Table of ionisation energy, surface energy and band gap for films that contain oxygen

Each row of the table corresponds to one of 10 films that contain oxygen and gives its ionisation energy, surface energy and band gap. The values were calculated with LDA using Quantum ESPRESSO.

\begin{tabular}{lrrrrr}
\hline
crystal & crystal structure & film & ionisation energy (eV) & surface energy (J/m²) & band gap (eV) \\
\hline
TaAlO4(100) & I-4m2 & 3.8 Å & 8.01 & 1.01 & 4.2 \\
HfO2(110) & rutile & 6.8 Å & 7.82 & 1.12 & 4.0 \\
SiO2(110) & rutile & 14.7 Å & 8.15 & 1.64 & 4.0 \\
ZrTiO4(100) & P2\_1 & 4.8 Å & 7.60 & 1.47 & 2.8 \\
Bi2SeO2(101) & I4/mmm & 11.0 Å & 4.79 & 0.64 & 1.3 \\
HfTiO4(100) & I-4m2 & 5.8 Å & 6.91 & 1.05 & 2.6 \\
TiO2(100) & C2/m & 11.6 Å & 7.83 & 0.96 & 2.8 \\
MgO(001) & rock salt & 10.4 Å & 5.53 & 1.15 & 3.8 \\
GaInO3(0001) & R-3 & 9.3 Å & 6.63 & 1.36 & 2.0 \\
ScAlCu2O4(11-20) & P-3m1 & 7.5 Å & 4.49 & 1.23 & 1.7 \\
\hline
\end{tabular}

- The band gap is largest for TaAlO4(100), with 4.2 eV, and smallest for Bi2SeO2(101), with 1.3 eV.
- Looking at the ionisation energy and the band gap side by side, the two tend to increase together: a higher ionisation energy mostly comes with a larger band gap.
- An example that runs the other way is HfTiO4(100), whose ionisation energy of 6.91 eV is higher than the 5.53 eV of MgO(001), while its band gap, 2.6 eV, is smaller than the 3.8 eV found for MgO(001).
- Although the ionisation energy of HfO2(110) is close to that of TiO2(100), at 7.82 eV compared with 7.83 eV, the two crystals have clearly different band gaps, 4.0 eV for HfO2(110) and 2.8 eV for TiO2(100).